Films with (110) faces: calculated ionisation energy, minimum direct gap and electron affinity

The table below lists the ionisation energy, minimum direct gap and electron affinity of 8 films with (110) faces, all calculated with PBEsol+D3(BJ) in SIESTA 5.4.2. The crystal structures were relaxed beforehand with PBEsol.

| crystal | crystal structure | film | ionisation energy (eV) | minimum direct gap (eV) | electron affinity (eV) |
|---|---|---|---|---|---|
| SiO2(110) | C222_1 | 4.4 Å | 8.4 | 5.66 | 2.756 |
| Na2HF(110) | P4/mmm | 9.4 Å | 4.2 | 3.87 | 0.352 |
| Na3Li2I5(110) | – | 11 Å, Li at the surface | 5.8 | 3.24 | 2.578 |
| SiGeO4(110) | I4_1md | 6.5 Å | 8.4 | 2.91 | 5.458 |
| MgS(110) | rock salt | 3.7 Å | 5.3 | 2.29 | 3.003 |
| Na3Ag2I5(110) | – | 11 Å, Ag at the surface | 6.2 | 1.85 | 4.325 |
| GeO2(110) | rutile | 15.7 Å | 7.8 | 1.29 | 6.473 |
| Sr2Si(110) | Pnma | 8.6 Å | 1.4 | 0.26 | 1.213 |

On the whole, crystals with a higher ionisation energy also have a larger electron affinity, though the pattern is not without exceptions. SiO2(110) does not fit this tendency: its ionisation energy is higher than that of Na3Ag2I5(110) (8.4 eV against 6.2 eV), yet its electron affinity is smaller (2.756 eV against 4.325 eV). The mean electron affinity is 4.896 eV for the 3 crystals that contain oxygen and 2.294 eV for all the others. The largest electron affinity in the table belongs to GeO2(110), at 6.473 eV, and the smallest to Na2HF(110), at 0.352 eV.